Results for crystals of four elements: effective hole mass and band gap

We computed the effective hole mass and band gap of 9 crystals of four elements at the PBE+D3 level in CP2K, and the table gathers the values. The crystal structures had been relaxed with PBEsol before these calculations.

```json
[
  {"crystal": "La4Al3GaO12", "structure": "R-3", "hole mass (mₑ)": 1.67, "band gap (eV)": 4.20},
  {"crystal": "BaSrLi2Br6", "structure": "P4/mmm", "hole mass (mₑ)": 0.73, "band gap (eV)": 3.30},
  {"crystal": "Al6GaBN8", "structure": "F-43m", "hole mass (mₑ)": 0.66, "band gap (eV)": 3.23},
  {"crystal": "Al4GaInP6", "structure": "C222", "hole mass (mₑ)": 0.30, "band gap (eV)": 1.66},
  {"crystal": "Cs2Pb2Br3Cl3", "structure": "P-4m2", "hole mass (mₑ)": 0.14, "band gap (eV)": 1.58},
  {"crystal": "CsKPb2Br6", "structure": "P4/mmm", "hole mass (mₑ)": 0.13, "band gap (eV)": 1.39},
  {"crystal": "Al3InHg2Se8", "structure": "C2", "hole mass (mₑ)": 0.32, "band gap (eV)": 1.34},
  {"crystal": "MgZn4CdSe6", "structure": "C2", "hole mass (mₑ)": 0.26, "band gap (eV)": 1.32},
  {"crystal": "GaIn5As2P4", "structure": "P1", "hole mass (mₑ)": 0.11, "band gap (eV)": 0.44}
]
```

- On the whole, the effective hole mass rises with the band gap.
- One exception is given by Cs2Pb2Br3Cl3 and Al3InHg2Se8: the band gap is larger for Cs2Pb2Br3Cl3 (1.58 eV) than for Al3InHg2Se8 (1.34 eV), while the effective hole mass is smaller for Cs2Pb2Br3Cl3 (0.14 mₑ) than for Al3InHg2Se8 (0.32 mₑ).
- Averaged over the 4 crystals that contain aluminium, the effective hole mass is 0.74 mₑ. For the remaining crystals it is 0.27 mₑ.
- The effective hole mass ranges from 0.11 mₑ for GaIn5As2P4 to 1.67 mₑ for La4Al3GaO12.